# Poisson's ratio and minimum optical phonon frequency of crystals of space group Pm that contain sulfur

For 7 crystals of space group Pm that contain sulfur, we calculated the Poisson's ratio and minimum optical phonon frequency with SevenNet-0, using SevenNet. The results are collected in the following table.

```
crystal     Poisson's ratio  min. optical phonon at Γ (cm⁻¹)
Mg3Zn2CdS6           0.3250                            55.12
BaTiSO2              0.3093                            59.17
Cd4Te2SeS            0.3754                            25.71
Cd2SeSO8             0.3310                            58.31
Cd4Hg4SeS7           0.3782                            17.32
Mg4Te2SeS            0.3259                            47.68
Zn4Te2SeS            0.3731                            36.69
```

The highest Poisson's ratio in the table belongs to Cd4Hg4SeS7, with 0.3782, and the lowest to BaTiSO2, with 0.3093. On the whole, a higher minimum optical phonon frequency tends to come with a lower Poisson's ratio. An exception: Cd2SeSO8 has a minimum optical phonon frequency of 58.31 cm⁻¹ and Mg3Zn2CdS6 one of 55.12 cm⁻¹, so the minimum optical phonon frequency of Cd2SeSO8 is higher. Even so, the Poisson's ratio of Cd2SeSO8 (0.3310) is higher than that of Mg3Zn2CdS6 (0.3250).